Results for films that contain fluorine: ionisation energy, minimum direct gap and electron affinity

We calculate ionisation energy, minimum direct gap and electron affinity for 10 films that contain fluorine with LDA, running GPAW, and list the results below. The structures come from an earlier relaxation with r2SCAN, a different method from the one used here.

```
crystal,crystal structure,film,ionisation energy (eV),minimum direct gap (eV),electron affinity (eV)
BaCdAsF(100),P4/nmm,8.8 Å,3.707,0.813,2.9
Ca2SF2(10-11),P-3m1,9.0 Å,2.576,1.091,1.5
Cs2PtH3F3(110),Fmm2,12.4 Å,5.590,2.258,3.3
GaInF6(11-20),R-3,12.9 Å,9.959,3.109,6.9
RbNaF2(110),P4/mmm,13.2 Å,5.872,4.523,1.3
PbF2(001),Pnma,3.8 Å,6.643,4.623,2.3
RbAsF6(11-20),R-3,3.8 Å,9.037,5.579,3.5
K2SiF6(110),Fm-3m,8.6 Å,8.357,6.523,1.8
BeF2(0001),P3_121,7.0 Å,9.248,6.778,2.5
CaF2(111),fluorite,18.8 Å,8.414,6.960,1.7
```

For the ionisation energy, GaInF6(11-20) leads the table with 9.959 eV, and Ca2SF2(10-11) comes last with 2.576 eV. We see a general tendency for a higher ionisation energy to go with a larger minimum direct gap. GaInF6(11-20) and K2SiF6(110) do not fit the tendency. With the higher ionisation energy (9.959 eV against 8.357 eV), GaInF6(11-20) still has the smaller minimum direct gap (3.109 eV against 6.523 eV).